Below are the outward shift of the neighbours, maximum gap near the Fermi level and maximum shift of a host atom of 15 point defects in crystals that contain sulfur. All values were calculated at the PBE level with the unnamed plane-wave code.

```
crystal      crystal structure                                               defect  mean outward shift of neighbours (Å)  max. gap near the Fermi level (eV)  max. shift of a host atom (Å)
GeS                          –            S-on-Ge antisite, sheet, cell of 32 atoms                                   0.2                                 1.5                            0.6
Cd3Hg2Se2S3                R3m   Hg-on-Se antisite (next to 4 Hg), cell of 40 atoms                                   0.2                                 0.3                            0.6
SnPbTeS                    R3m                         Sn vacancy, cell of 27 atoms                                   0.1                                 0.5                            0.3
MgZnSeS                   P3m1  Zn vacancy (next to 3 S and 1 Se), cell of 47 atoms                                   0.0                                 1.8                            0.3
WMoS4                        –            Mo-on-W antisite, sheet, cell of 36 atoms                                   0.0                                 1.7                            0.0
GeSeS                        –                  Ge vacancy, sheet, cell of 47 atoms                                   0.0                                 0.4                            1.2
NaLuSeS                 I4_1md                   S-on-Se antisite, cell of 32 atoms                                   0.0                                 2.0                            0.1
Na2AgBi3S6                C2/m                  Bi-on-Na antisite, cell of 24 atoms                                  -0.1                                 0.9                            0.1
Al2S3                     P6_1            S vacancy (site 2 of 3), cell of 29 atoms                                  -0.1                                 2.3                            0.7
Cd2SeS                      Pm     S-on-Se antisite (site 4 of 4), cell of 32 atoms                                  -0.1                                 0.8                            0.1
Rb4Ni3Pd3S8                 C2    Ni-on-Pd antisite (site 3 of 3), cell of 36 atoms                                  -0.1                                 1.0                            0.1
MgCd4Te4S                   Cm           Cd vacancy (site 1 of 4), cell of 29 atoms                                  -0.2                                 0.9                            0.2
Cd4SeS3                   P3m1            S vacancy (site 1 of 3), cell of 31 atoms                                  -0.2                                 1.3                            0.8
SnPS3                       Pc            S vacancy (site 1 of 6), cell of 39 atoms                                  -0.2                                 2.0                            1.1
GeSnS4                       –                  Sn vacancy, sheet, cell of 23 atoms                                  -0.7                                 1.2                            1.0
```

The largest maximum shift of a host atom in the table belongs to the Ge vacancy in GeSeS (1.2 Å), and the smallest to the Mo-on-W antisite in WMoS4 (0.0 Å). In this set of crystals, the outward shift of the neighbours and the maximum shift of a host atom do not appear to be related in any clear way. The 3 crystals that contain germanium have a mean maximum shift of a host atom of 0.9 Å, against 0.4 Å for the others.